### Outward shift of the neighbours and density of states near the Fermi level in point defects in crystals that contain tantalum

Below are 15 point defects in crystals that contain tantalum. For each, the outward shift of the neighbours and density of states near the Fermi level are given. The values come from PBEsol calculations in the unnamed code.

```
crystal	crystal structure	defect	mean outward shift of neighbours (Å)	DOS within 0.4 eV of the Fermi level (states/eV per atom)
HfTa2Si6	C222	Hf vacancy, cell of 35 atoms	-0.10	0.3
TaSi2	P6_222	Ta vacancy, cell of 26 atoms	-0.07	0.3
TaCr2	P6_3/mmc	Ta vacancy, cell of 35 atoms	-0.03	0.9
TaNb7As2P6	Cm	As vacancy (next to 6 Nb), cell of 31 atoms	-0.02	0.4
Ta3V3B4	P2/m	Ta vacancy (12-fold site), cell of 29 atoms	-0.02	0.5
TaGe2	P6_222	Ta-on-Ge antisite, cell of 27 atoms	0.01	0.4
TaNbC2	Pmma	Nb vacancy, cell of 31 atoms	0.01	0.4
Ta4Nb4CN3	P3m1	N vacancy (site 2 of 3), cell of 47 atoms	0.01	0.5
TaWMo2N4	P-6m2	N vacancy (next to 3 Mo and 3 Ta), cell of 31 atoms	0.02	0.4
TaNbCN	Pmm2	C vacancy, cell of 31 atoms	0.04	0.5
Ti7TaC4	R3m	Ti vacancy (site 3 of 3), cell of 23 atoms	0.04	0.6
TiTaCN	R3m	Ti vacancy, cell of 27 atoms	0.06	0.3
ZrTaCu	I4mm	Zr-on-Cu antisite, cell of 27 atoms	0.07	0.9
Ta4NbN5	P-6m2	Ta vacancy (site 1 of 2), cell of 39 atoms	0.07	0.2
TaNb2N3	P-6m2	Ta vacancy, cell of 23 atoms	0.09	0.3
```

No consistent relation between the outward shift of the neighbours and the density of states near the Fermi level appears in this set. The Ta vacancy in TaNb2N3 has the largest outward shift of the neighbours in the table, 0.09 Å. The Hf vacancy in HfTa2Si6 has the smallest outward shift of the neighbours, -0.10 Å. Of the crystals listed, 6 contain nitrogen. Mean outward shift of the neighbours: 0.05 Å. Mean for the remainder: -0.01 Å.